Below are 11 crystals that contain hafnium with their density, mean nearest-neighbour distance and formation energy, each calculated with PBE+D3(BJ) using GPAW.

```
crystal	density (g/cm³)	mean nearest-neighbour distance (Å)	formation energy (eV/atom)
HfVSnTe6 (P3m1)	7.380	2.8390	-0.3691
HfTeSe (P2/m)	8.023	2.7369	-1.0651
Zr2HfSnSe8 (C2/m)	6.220	2.6726	-1.0723
Hf3Nb2Te2Se8 (P3m1)	7.582	2.6649	-0.9901
HfPtTeSe3 (P3m1)	8.656	2.6322	-0.8178
HfTaVSe6 (P3m1)	7.634	2.5855	-0.9001
HfSeS (C2/m)	6.984	2.5772	-1.5196
Hf2Pt2Se7S (P3m1)	8.308	2.5722	-0.8826
Hf3SeS5 (P3m1)	6.471	2.5562	-1.6399
HfPtSe3S (P3m1)	8.084	2.5508	-0.9264
Hf2Ti2BrN4Cl3 (Pm)	5.204	2.2017	-1.7073
```

The formation energy and the density tend to move in the same direction here, so crystals with a higher formation energy generally have a higher density. Compare HfVSnTe6 and HfPtSe3S. The formation energy is higher for HfVSnTe6 (-0.3691 eV/atom against -0.9264 eV/atom), but the density of HfVSnTe6 is lower (7.380 g/cm³ against 8.084 g/cm³), contrary to the trend. For HfTeSe and Zr2HfSnSe8, the formation energy hardly differs (-1.0651 eV/atom against -1.0723 eV/atom), whereas the density does (8.023 g/cm³ against 6.220 g/cm³).